Crystals that contain phosphorus with their calculated band gap and density

This table gives calculated band gap and density for 9 crystals that contain phosphorus. The method is PBEsol, and the calculations were done in the unnamed code.

```
crystal,structure,band gap (eV),density (g/cm³)
Al2In3P5,I-4m2,1.21,3.946
In5BP6,Cm,0.57,4.753
Al2Ga2SbAs2P,P2,0.41,4.374
AlGa2InSb2AsP,Cm,0.37,4.997
In5As2P3,I-4m2,0.15,5.123
Pd3P,Pnma,0.00,10.196
Co3Ni3As4P2,Cm,0.00,7.676
B4As2PN,R3m,0.00,4.415
NbNi4P2,P4_2/mnm,0.00,8.071
```

Of the crystals listed, 3 contain aluminium. Their mean band gap is 0.66 eV, while the remaining crystals average 0.12 eV. The density mostly runs against the band gap. A larger band gap usually comes with a lower density. Compare In5As2P3 with B4As2PN. With 0.15 eV against 0.00 eV, In5As2P3 has the larger band gap. Its density, however, is higher, at 5.123 g/cm³ against 4.415 g/cm³.